**Crystals that contain cadmium: calculated band gaps**

Using the unnamed code at the r2SCAN+D3(BJ)-ATM level, I obtained the band gaps for 6 crystals that contain cadmium, as tabulated below. Before these calculations, I relaxed the crystal structures with a different method, PBEsol. Unlike the other columns, the mean atomic mass requires no calculation and is derived from the formula alone.

```
crystal,structure,mean atomic mass (u),band gap (eV)
Mg5CdO6,Cm,27,2.7
CdS,zinc blende,72,1.6
MgZn6CdO8,Cm,41,1.3
Zn3CdSn2O8,Pm,48,1.3
Cd4Se3S,Cm,90,1.2
Cd2As3I,C2/c,96,1.1
```

As a rule, though not without exceptions, the crystals with a higher mean atomic mass are those whose band gap is smaller. Compare CdS and MgZn6CdO8. The mean atomic mass of CdS is higher (72 u against 41 u), but its band gap is larger (1.6 eV against 1.3 eV), contrary to the tendency. Mg5CdO6 shows the largest band gap in the table, 2.7 eV, while Cd2As3I shows the smallest, 1.1 eV.